**Computed mean nearest-neighbour distance, density and formation energy for crystals of four elements**

The table below gives the mean nearest-neighbour distance, density and formation energy of 12 crystals of four elements, all calculated with SevenNet-0 in SevenNet 0.13.0.

```
crystal     structure  mean nearest-neighbour distance (Å)  density (g/cm³)  formation energy (eV/atom)
AlInCu2O4       P-3m1                               1.9190             5.68                       -1.54
Sr2ZrRuO6      P4/mbm                               2.1588             5.72                       -2.53
ZrHfSi2O8       I-4m2                               1.7247             5.63                       -3.17
Pr2TiAlO6         R-3                               2.0261             6.43                       -3.20
CoNiCu4Sn2       C2/m                               2.5841             9.15                       -0.02
Al2Ga2AsN3         Cm                               2.0056             4.64                       -0.44
Al4InBN6         P3m1                               1.8440             4.11                       -0.91
KYTi2O6          Amm2                               2.0195             4.37                       -3.03
Ta2VRu3Si3       Amm2                               2.4994            10.12                       -0.65
Mg2Zn2CdO5         Cm                               2.0168             4.69                       -1.84
ZrTiNbN3         Imm2                               2.1957             6.86                       -1.48
NiPd2PtSi4         Pm                               2.4023             8.28                       -0.56
```

On the whole, crystals with a higher density also have a larger mean nearest-neighbour distance, though not without exceptions. AlInCu2O4 goes against this: its density is higher than that of KYTi2O6 (5.68 g/cm³ against 4.37 g/cm³), yet its mean nearest-neighbour distance is smaller (1.9190 Å against 2.0195 Å).

It is worth keeping in mind that some of these crystals exist only on paper, and calculations of this sort don't reveal which can be made.